Calculations with PBE in GPAW 26.7.0 provide the minimum direct gaps of 15 crystals that contain caesium, which are set out in the table below. Unlike the other columns, the mean atomic mass is not calculated but simply follows from the formula of each crystal.

| crystal | structure | mean atomic mass (u) | minimum direct gap (eV) |
|---|---|---|---|
| Cs2SnI5Cl | I4mm | 117 | 0.43 |
| Cs3La3Si2I4 | Cc | 115 | 0.64 |
| Cs2Se5 | P2_12_12_1 | 94 | 1.12 |
| Cs2InBiBrCl5 | I4mm | 85 | 1.41 |
| Cs2CdFeGe6N6 | Fm-3m | 60 | 1.54 |
| CsKPtBr3Cl3 | R3m | 79 | 1.64 |
| Cs2ZnPbBr6 | I4/m | 102 | 2.36 |
| Cs2TlBiF6 | Fm-3m | 79 | 3.05 |
| CsSn2Cl5 | I4/mcm | 68 | 3.15 |
| CsPbCl3 | Pnma | 89 | 3.48 |
| Cs2Ba2I3Cl3 | Pmmm | 103 | 3.78 |
| Cs2KScCl6 | Fm-3m | 56 | 4.04 |
| CsAlO2 | Fd-3m | 48 | 4.23 |
| Cs3Na2Cl5 | P4/mmm | 62 | 4.41 |
| CsNaCl2 | Cmcm | 57 | 4.68 |

Looking across the table, the minimum direct gap is mostly smaller where the mean atomic mass is higher, even if this does not hold for every pair of crystals. An exception can be seen in Cs2Ba2I3Cl3 compared with Cs2CdFeGe6N6, since Cs2Ba2I3Cl3 has a higher mean atomic mass (103 u as opposed to 60 u) but a larger minimum direct gap (3.78 eV as opposed to 1.54 eV). The comparison of Cs2ZnPbBr6 with Cs2InBiBrCl5 gives a further exception. Here the higher mean atomic mass belongs to Cs2ZnPbBr6 (102 u, against 85 u for Cs2InBiBrCl5), while the minimum direct gap of Cs2ZnPbBr6, at 2.36 eV, is larger than the 1.41 eV found for Cs2InBiBrCl5.

The calculations do not indicate whether every crystal listed here can be made, and some of them are so far known only on paper.